# Crystals that contain tellurium: calculated elastic constant C13, elastic constant C11 and volume per atom

Calculations with SevenNet at the SevenNet-l3i5 level supply the elastic constant C13, elastic constant C11 and volume per atom of the 17 crystals that contain tellurium assembled in the table.

| crystal | structure | C13 (GPa) | C11 (GPa) | volume per atom (Å³) |
|---|---|---|---|---|
| ThTeO | P4/nmm | 58.3 | 149.17 | 22.015 |
| Mg3Ag2P2Te | P4/mmm | 44.3 | 110.99 | 19.985 |
| LuTeF | R-3m | 27.9 | 94.35 | 23.545 |
| Cd2TeS | P4/mmm | 41.7 | 94.31 | 24.991 |
| Zn3Te2S | I-4m2 | 44.1 | 84.99 | 26.303 |
| Zn3TeSeS | P3m1 | 34.7 | 74.03 | 24.450 |
| Zn4CdTe4Se | R3m | 25.7 | 71.20 | 29.630 |
| SnPb2TeSe2 | P-3m1 | 34.7 | 70.99 | 30.891 |
| LiAlTe2 | R-3m | 20.4 | 66.75 | 24.922 |
| Ge2TeS3 | R-3m | 28.8 | 61.95 | 22.491 |
| Hg5Te4S | R3m | 21.9 | 54.83 | 34.940 |
| Hg4TeSe3 | P3m1 | 27.4 | 53.55 | 32.474 |
| ZnSnTe2 | R-3m | 32.3 | 53.24 | 28.201 |
| MgZn2HgTe4 | I-42m | 32.8 | 50.30 | 32.529 |
| In2SnTe | I-42d | 26.8 | 38.40 | 38.643 |
| HgPbTe2 | P3m1 | 19.0 | 33.40 | 42.415 |
| Li3SbTe3S | R3m | 7.0 | 16.81 | 34.631 |

The volume per atom spans the range from 19.985 Å³ for Mg3Ag2P2Te to 42.415 Å³ for HgPbTe2. On the whole, the elastic constant C11 and the volume per atom move in opposite directions: where the elastic constant C11 is higher, the volume per atom is usually smaller. One pair that goes against it is Zn3Te2S and Ge2TeS3. Although Zn3Te2S has the higher elastic constant C11, 84.99 GPa compared with 61.95 GPa, its volume per atom of 26.303 Å³ is larger than the 22.491 Å³ of Ge2TeS3. Averaged over the 4 crystals that contain mercury, the volume per atom is 35.590 Å³, while the other crystals average 26.977 Å³.